# Calculated defect formation energy and gap between filled and empty levels of point defects in crystals that contain hydrogen

The table lists the defect formation energy and gap between filled and empty levels of 9 point defects in crystals that contain hydrogen. The values were calculated with PBEsol in Quantum ESPRESSO.

| crystal | crystal structure | defect | defect formation energy (eV) | gap between filled and empty levels (eV) |
|---|---|---|---|---|
| Cu4HN | P-42m | H vacancy, +1.2% biaxial strain in the (001) plane, cell of 23 atoms | 0.18 | 0.000 |
| MnH4Cl2O2 | C2/m | H vacancy, cell of 35 atoms | 1.30 | 0.392 |
| CsRb3H4 | Pm-3m | Rb interstitial, cell of 33 atoms | 1.99 | 0.000 |
| LiH2N | I-4 | H vacancy (site 2 of 2), cell of 31 atoms | 2.60 | 0.533 |
| NaH | I4/mmm | Na vacancy, +0.5% biaxial strain in the (001) plane, cell of 31 atoms | 2.62 | 0.000 |
| CaH2CClO3 | C2/m | C vacancy, cell of 31 atoms | 3.24 | 2.437 |
| CsP2H5O8 | P-1 | O vacancy (site 7 of 8), cell of 31 atoms | 3.69 | 5.523 |
| CsHF2 | I4/mcm | H vacancy, cell of 31 atoms | 3.94 | 1.567 |
| YHSe | P-6m2 | Se vacancy, cell of 23 atoms | 4.20 | 0.603 |

- The defect formation energy and the gap between filled and empty levels tend to rise together. A higher defect formation energy usually goes with a larger gap between filled and empty levels.
- The Na vacancy in NaH and the H vacancy in MnH4Cl2O2 are an exception. The Na vacancy in NaH has the higher defect formation energy (2.62 eV against 1.30 eV). Yet its gap between filled and empty levels is smaller, at 0.000 eV against 0.392 eV.
- Among these crystals, the defect formation energy is highest for the Se vacancy in YHSe and lowest for the H vacancy in Cu4HN. The values are 4.20 eV and 0.18 eV.

Each defect is neutral. Its energy is given for atoms exchanged with the pure elements.